# Films with (111) faces: ionisation energy and band gap

The table holds the ionisation energy and band gap of 6 films with (111) faces. All values are my own calculations with PBEsol, run in GPAW. The geometries come from an earlier relaxation with PBE.

```
crystal,crystal structure,film,ionisation energy (eV),band gap (eV)
Cu2O(111),Pn-3m,7.5 Å,4.517,0.52
BaF2(111),fluorite,7.2 Å,7.235,6.08
CdF2(111),fluorite,19.0 Å,8.286,2.85
TeS3(111),Im-3m,9.6 Å,5.400,0.16
Cs2PbCl6(111),Fm-3m,12.5 Å,6.968,1.52
Si(111),diamond,"12.6 Å, H-capped",4.630,0.97
```

There is a tendency for the band gap to be larger in crystals whose ionisation energy is higher, but it does not hold for every pair. CdF2(111) does not fit this: its ionisation energy is higher than that of BaF2(111) (8.286 eV against 7.235 eV), yet its band gap is smaller (2.85 eV against 6.08 eV). Of all entries, CdF2(111) comes out with the highest ionisation energy (8.286 eV), while Cu2O(111) has the lowest (4.517 eV).